# Table of density and elastic constant C11 for crystals that contain tungsten

Calculations with PET-OMat-S, performed in UPET 0.3.1, yield the density and elastic constant C11 of the 9 crystals that contain tungsten listed below. The mean atomic mass is determined by the formula alone and requires no calculation.

```
crystal,structure,density (g/cm³),mean atomic mass (u),C11 (GPa)
Nb2W2Mo3,R3m,11.70,120.2,294.9
WMo8,I4/mmm,11.09,105.7,443.1
NbW4C5,I4/mmm,13.77,88.8,562.9
Fe5W3,Im-3m,13.22,103.8,241.1
AlW6SiC4,P-6m2,13.55,100.5,378.0
TaAl6W,P4/mmm,6.99,65.8,124.6
TaReW2,F-43m,18.73,183.7,483.8
TiAl2W,I4/mmm,7.59,71.4,152.4
WMo3Si4Ge4,I4mm,8.36,72.9,390.5
```

Crystals with a higher elastic constant C11 tend to have a higher density as well. An exception is WMo3Si4Ge4 compared with Fe5W3. Although WMo3Si4Ge4 has the higher elastic constant C11, 390.5 GPa against 241.1 GPa, its density of 8.36 g/cm³ is lower than the 13.22 g/cm³ of Fe5W3. A mean elastic constant C11 of 218.3 GPa is found for the 3 crystals that contain aluminium, and one of 402.7 GPa for the rest.